This entry collects the volume per atom, density of states near the Fermi level and density of 9 crystals of space group C2/m. The values are results of rVV10 calculations performed with the unnamed plane-wave code.

```
crystal     volume per atom (Å³)  DOS within 0.2 eV of the Fermi level (states/eV per atom)  density (g/cm³)
NbPt2S6                    20.66                                                       0.61             6.03
VCr2Te4Se2                 24.81                                                       0.52             6.12
VPtSe2S2                   20.41                                                       0.43             6.35
Ga4Te3S3                   24.91                                                       0.31             5.05
MnPSe3                     23.97                                                       0.31             4.47
AlBSb2                     24.31                                                       0.12             4.80
TaPtSe2S2                  22.23                                                       0.55             7.45
NbPtSe2S2                  22.07                                                       0.60             6.40
HfTeSe                     28.83                                                       0.12             7.39
```

Taken as a whole, the table shows a lower density of states near the Fermi level for crystals whose volume per atom is larger. An exception is found in VCr2Te4Se2 and MnPSe3. The volume per atom of VCr2Te4Se2 is larger (24.81 Å³ against 23.97 Å³), but its density of states near the Fermi level, at 0.52 states/eV per atom, is higher than that of MnPSe3, at 0.31 states/eV per atom.

The volume per atom increases at every step of the series VPtSe2S2 20.41 Å³, NbPtSe2S2 22.07 Å³, TaPtSe2S2 22.23 Å³, in which a single element is replaced by the next one down its group. At the upper end of the range in volume per atom stands HfTeSe, with 28.83 Å³. At the lower end stands VPtSe2S2, with 20.41 Å³.